# Crystals that contain tin: volume per atom and density

In SIESTA 5.4.2, with LDA+U, the volume per atom and density were calculated for 18 crystals that contain tin, and the table reports the results. The column of mean atomic mass needs no calculation, since it follows from the formula.

| crystal | mean atomic mass (u) | volume per atom (Å³) | density (g/cm³) |
|---|---|---|---|
| Li8SnPbO8 (Amm2) | 28 | 10.455 | 4.5 |
| HfTiSn2O8 (P-1) | 49 | 11.695 | 7.0 |
| ZrMn2SnO6 (R3) | 42 | 11.754 | 5.9 |
| HfTiSn2O6 (Amm2) | 56 | 12.967 | 7.2 |
| LiTiSnSbO6 (R3) | 39 | 11.542 | 5.6 |
| Ba2TiSnO6 (P4/mmm) | 54 | 13.163 | 6.8 |
| Zr2TiSnO8 (I-4m2) | 40 | 12.533 | 5.3 |
| SiGeSn2O8 (Cmm2) | 39 | 10.262 | 6.3 |
| Sr2TiSnO6 (P4/mmm) | 44 | 12.458 | 5.8 |
| TiSnPb2O6 (P4mm) | 68 | 12.928 | 8.7 |
| Ti3SnO8 (Immm) | 33 | 10.827 | 5.0 |
| Si3SnO8 (Immm) | 28 | 8.800 | 5.2 |
| TiMn2SnO6 (R3) | 37 | 11.086 | 5.6 |
| SnSiO4 (P6_3mc) | 35 | 22.387 | 2.6 |
| SnO2 (rutile) | 50 | 12.188 | 6.8 |
| HfMn2SnO6 (R3) | 50 | 11.630 | 7.2 |
| Sr2SnO4 (Cmce) | 51 | 14.545 | 5.8 |
| SnSiO4 (Pmmm) | 35 | 10.052 | 5.8 |

At 8.7 g/cm³, the density of TiSnPb2O6 is the highest in the set. That of SnSiO4 (P6_3mc), 2.6 g/cm³, is the lowest. In general, a higher density goes with a higher mean atomic mass in this table. An exception is SnSiO4 (Pmmm) against Zr2TiSnO8: SnSiO4 (Pmmm) has the higher density of the two (5.8 g/cm³ against 5.3 g/cm³), yet its mean atomic mass of 35 u is lower than that of Zr2TiSnO8 (40 u). For Zr2TiSnO8, the volume per atom is 12.533 Å³, while for SnSiO4 (Pmmm) it is 10.052 Å³. That difference makes Zr2TiSnO8 the less dense of the two despite its heavier atoms. Along the series TiMn2SnO6 5.6 g/cm³, ZrMn2SnO6 5.9 g/cm³, HfMn2SnO6 7.2 g/cm³, where one element moves down its group, the density rises at each step. On average, the density is 7.1 g/cm³ for the 3 crystals that contain hafnium and 5.7 g/cm³ for the rest.